### Calculated density and lattice parameter a of crystals of space group P2/m that contain chlorine

Using the unnamed code with PBE+D3(BJ), we calculated the density and lattice parameter a of 6 crystals of space group P2/m that contain chlorine. The results are tabulated here.

| crystal | density (g/cm³) | a (Å) |
|---|---|---|
| TaSbCl8 | 3.614 | 5.8859 |
| ScCuCl4 | 3.115 | 5.8607 |
| CaCdCl4 | 3.099 | 5.8260 |
| InCuCl4 | 3.859 | 5.7906 |
| AlCuCl4 | 3.091 | 5.7690 |
| GaCuCl4 | 3.599 | 5.7579 |

Across the set, density spans 3.091 g/cm³ (AlCuCl4) to 3.859 g/cm³ (InCuCl4). In this set, lattice parameter a and density appear unrelated. Density increases monotonically along AlCuCl4 3.091 g/cm³, GaCuCl4 3.599 g/cm³, InCuCl4 3.859 g/cm³, where a single element moves down its group.